## Computed maximum shift of a host atom, defect formation energy and outward shift of the neighbours of copper vacancies in crystals that contain oxygen

All values in the table below are results of calculations with PBEsol in the unnamed plane-wave code. They give the maximum shift of a host atom, defect formation energy and outward shift of the neighbours of 12 copper vacancies in crystals that contain oxygen.

```
crystal	crystal structure	defect	max. shift of a host atom (Å)	defect formation energy (eV)	mean outward shift of neighbours (Å)
Ti2AlCuO6	R3	Cu vacancy, cell of 39 atoms	0.082	-0.260	0.07
Ga4InCu3O8	Pmm2	Cu vacancy (site 1 of 3), cell of 31 atoms	0.084	1.029	0.08
AlIn2Cu3O6	C2/m	Cu vacancy (4-fold site), cell of 35 atoms	0.107	1.135	0.05
AlGaCu2O4	C2/m	Cu vacancy, +2.4% biaxial strain in the (10-10) plane, cell of 31 atoms	0.108	1.182	0.10
GaInCu2O4	C2/m	Cu vacancy, cell of 31 atoms	0.109	1.028	0.02
Mn2FeCuO6	R3	Cu vacancy, cell of 39 atoms	0.132	0.374	0.05
CdCu2SnO4	P312	Cu vacancy, cell of 23 atoms	0.145	1.031	0.08
LaCu7O12	Im-3	Cu vacancy (6-fold site), cell of 39 atoms	0.166	3.667	0.11
Cu2PdO4	I4_1/a	Cu vacancy (site 1 of 2), cell of 27 atoms	0.189	3.056	0.14
Ba2Cu3O5	Cmmm	Cu vacancy (site 2 of 2), cell of 49 atoms	0.236	1.121	0.21
InCu3O2	R-3m	Cu vacancy, cell of 23 atoms	0.290	0.129	0.04
Na2Cu2TeO6	C2/m	Cu vacancy, cell of 32 atoms	0.376	1.530	0.25
```

With respect to the outward shift of the neighbours, the extremes are the Cu vacancy in Na2Cu2TeO6 at 0.25 Å and the Cu vacancy in GaInCu2O4 at 0.02 Å. A larger outward shift of the neighbours goes, as a rule, with a higher defect formation energy. An exception is the Cu vacancy in Ti2AlCuO6 compared with the Cu vacancy in GaInCu2O4. Although the Cu vacancy in Ti2AlCuO6 has the larger outward shift of the neighbours, 0.07 Å against 0.02 Å, its defect formation energy of −0.260 eV is lower than the 1.028 eV of the Cu vacancy in GaInCu2O4. The tendency is also violated by the Cu vacancy in Ga4InCu3O8 relative to the Cu vacancy in AlIn2Cu3O6. With 0.08 Å, the outward shift of the neighbours of the Cu vacancy in Ga4InCu3O8 is larger than the 0.05 Å of the Cu vacancy in AlIn2Cu3O6, whereas the defect formation energy of the Cu vacancy in Ga4InCu3O8 is lower, at 1.029 eV against 1.135 eV. The mean outward shift of the neighbours is 0.05 Å over the 4 crystals that contain indium and 0.13 Å over the remaining ones.

Only neutral defects are treated, and the pure elements serve as the source and sink of the exchanged atoms.